The following change in volume per atom and maximum gap near the Fermi level values were obtained from Quantum ESPRESSO calculations with PBE. The set comprised 15 point defects in crystals that contain silicon.

\begin{tabular}{lrrrr}
\hline
crystal & crystal structure & defect & change in volume (\%) & max. gap near the Fermi level (eV) \\
\hline
Y2Si3N4O3 & P-42\_1m & Ge-doped, cell of 48 atoms & 1.009 & 2.84 \\
HfSiO4 & Cmmm & 12.5\% Cl & 12.943 & 2.65 \\
SnSiO4 & Cmmm & 12.5\% N, +3\% biaxial strain in the (010) plane & 0.791 & 0.85 \\
Si2GeC3 & P3m1 & Ga-doped, cell of 24 atoms & 1.236 & 0.61 \\
SiC & zinc blende & N-doped, cell of 32 atoms & -0.826 & 1.20 \\
Si4GeC5 & Cm & N-doped, cell of 30 atoms & -0.804 & 1.47 \\
NbSi2BiO8 & I-4m2 & V-doped, cell of 36 atoms & 1.993 & 0.66 \\
Si5Ge & P-3m1 & Bi-doped, cell of 36 atoms & 1.609 & 0.47 \\
RuSi & P2\_13 & 12.5\% Re & 0.684 & 0.21 \\
MgSiN2 & Pna2\_1 & 25\% B & -4.023 & 3.71 \\
Si5GeN8 & I-4 & Sb-doped, cell of 28 atoms & 5.107 & 1.28 \\
SiO2 & P6\_322 & Ge-doped, cell of 36 atoms & 0.604 & 5.02 \\
Si2GeN4 & R3m & S-doped, cell of 28 atoms & 5.300 & 0.91 \\
Ge2SiN4 & P2\_1/m & 12.5\% O & 3.440 & 1.24 \\
Si3Ge3N8 & P-6 & 6.25\% O & 1.864 & 2.45 \\
\hline
\end{tabular}

The largest maximum gap near the Fermi level in the table belonged to Ge-doped SiO2, at 5.02 eV, and the smallest to RuSi with 12.5% Re, at 0.21 eV. Sorting the entries by change in volume per atom did not bring any order into the maximum gap near the Fermi level.